# Density and lattice parameter a of crystals of the CsCl type

This table gives density and lattice parameter a for 11 crystals of the CsCl type. The values are not measured. They were calculated with CHGNet 0.3.0, using the chgnet package. The column with the mean atomic mass was not calculated. It is obtained from the formula of each crystal.

```
crystal,mean atomic mass (u),density (g/cm³),a (Å)
HfRu,139.78,13.6,3.247
TiPt,121.47,12.6,3.179
CaHg,120.33,7.2,3.819
ZrRu,96.15,9.1,3.279
ZrNi,74.96,7.5,3.210
TiRu,74.47,8.4,3.085
BSb,66.28,6.8,3.189
MgPd,65.36,6.7,3.186
GaCo,64.33,8.9,2.882
MnZn,60.16,7.2,3.034
AlFe,41.41,5.8,2.870
```

CaHg has the largest lattice parameter a, 3.819 Å. AlFe has the smallest, 2.870 Å. As a rule of thumb for this table, the higher the mean atomic mass, the larger the lattice parameter a. Not every pair of crystals follows it. The tendency does not hold for TiPt and ZrNi. For TiPt, the mean atomic mass is 121.47 u and the lattice parameter a is 3.179 Å. For ZrNi, they are 74.96 u and 3.210 Å. So TiPt has the higher mean atomic mass but the smaller lattice parameter a.